Crystals of space group Pmmm that contain tungsten: density of states near the Fermi level, formation energy and lattice parameter a

Calculations with r2SCAN in VASP gave the density of states near the Fermi level, formation energy and lattice parameter a of 11 crystals of space group Pmmm that contain tungsten. The table shows the results.

```
crystal    DOS within 0.2 eV of the Fermi level (states/eV per atom)  formation energy (eV/atom)  a (Å)
AgPtW3Mo3                                                      0.624                       0.250  3.970
CoPdPtW                                                        1.070                       0.116  3.754
CoIrRuW                                                        0.443                      -0.090  3.715
ZrTi2WSi4                                                      0.575                      -0.324  3.621
Al5W3                                                          0.462                       0.006  3.513
W2SiGe                                                         0.628                       0.431  3.252
Ta3W5                                                          0.516                      -0.079  3.211
TaW2Mo                                                         0.376                      -0.111  3.196
TiTaW2                                                         1.182                       0.000  3.188
TiTaW6                                                         0.505                      -0.065  3.182
Ta3WC4                                                         0.343                      -0.480  3.137
```

The lowest density of states near the Fermi level belongs to Ta3WC4 (0.343 states/eV per atom). The highest belongs to TiTaW2 (1.182 states/eV per atom). Crystals with a higher density of states near the Fermi level mostly have a higher formation energy as well. An exception is ZrTi2WSi4. Its density of states near the Fermi level of 0.575 states/eV per atom is higher than the 0.462 states/eV per atom of Al5W3. Its formation energy of -0.324 eV/atom is lower than the 0.006 eV/atom of Al5W3.